The table below lists the bulk modulus, isotopically pure lattice thermal conductivity at 300 K and transverse speed of sound of 13 crystals of space group P3m1 that contain phosphorus, all calculated with PBEsol in the unnamed code.

```
crystal     bulk modulus (GPa)  lattice thermal conductivity at 300 K, single isotopes (W/(m K))  transverse speed of sound (km/s)
In6Sb2AsP3                54.2                                                                 8                             2.135
In6SbAs3P2                55.6                                                                 9                             2.166
In3SbAsP                  52.8                                                                10                             2.126
In6SbAs4P                 54.1                                                                10                             2.113
In6SbP5                   60.6                                                                11                             2.347
In6As5P                   57.3                                                                19                             2.204
Al6Sb2AsP3                70.0                                                                22                             3.333
Ga6SbP5                   75.3                                                                23                             3.061
Al6SbP5                   79.0                                                                25                             3.793
AlGaSbP                   66.2                                                                26                             2.934
Al6SbAs4P                 70.0                                                                27                             3.176
Al5InP6                   82.9                                                                32                             3.816
B3SbAsP                  132.2                                                               183                             4.770
```

At the top end of the isotopically pure lattice thermal conductivity at 300 K range sits B3SbAsP with 183 W/(m K), and at the bottom end sits In6Sb2AsP3 with 8 W/(m K). There is a general tendency for the isotopically pure lattice thermal conductivity at 300 K to be higher in crystals whose bulk modulus is higher. Counterexample: In6Sb2AsP3, bulk modulus 54.2 GPa, isotopically pure lattice thermal conductivity at 300 K 8 W/(m K), against In3SbAsP, bulk modulus 52.8 GPa, isotopically pure lattice thermal conductivity at 300 K 10 W/(m K). The bulk modulus is higher for In6Sb2AsP3, the isotopically pure lattice thermal conductivity at 300 K lower. In the series Al6SbP5 25 W/(m K), Ga6SbP5 23 W/(m K), In6SbP5 11 W/(m K), only one element changes, moving down its group, and the isotopically pure lattice thermal conductivity at 300 K falls at every step.